## Crystals of space group P2_1/m: lattice parameter c, band gap and refractive index

For 13 crystals of space group P2_1/m, the lattice parameter c, band gap and refractive index were calculated with PBEsol using VASP and are given below.

| crystal | c (Å) | band gap (eV) | long-wavelength refractive index |
|---|---|---|---|
| LaCN2Cl | 7.46 | 3.32 | 2.213 |
| GeSO3 | 6.64 | 3.14 | 1.942 |
| KClO3 | 7.05 | 5.43 | 1.521 |
| CsClO3 | 7.53 | 5.50 | 1.523 |
| KBrO3 | 7.20 | 4.23 | 1.614 |
| PbSO3 | 6.32 | 3.27 | 2.137 |
| Hf2GeN4 | 8.60 | 1.53 | 2.558 |
| SrSO3 | 6.26 | 4.33 | 1.792 |
| CsPH2O4 | 7.81 | 5.31 | 1.567 |
| K2HBrO | 8.45 | 3.59 | 1.606 |
| LaLuO3 | 6.56 | 3.91 | 2.146 |
| LuScO3 | 6.34 | 3.89 | 2.153 |
| LaScO3 | 6.66 | 3.82 | 2.059 |

As a rule, crystals whose refractive index is higher have a smaller band gap. An exception is formed by LuScO3 and GeSO3: LuScO3 has the higher refractive index (2.153 against 1.942), yet its band gap is larger (3.89 eV against 3.14 eV). With 2.558, the refractive index of Hf2GeN4 is the highest in the table. That of KClO3, 1.521, is the lowest. The 3 crystals that contain potassium have a mean refractive index of 1.580, against 2.009 for the remaining ones.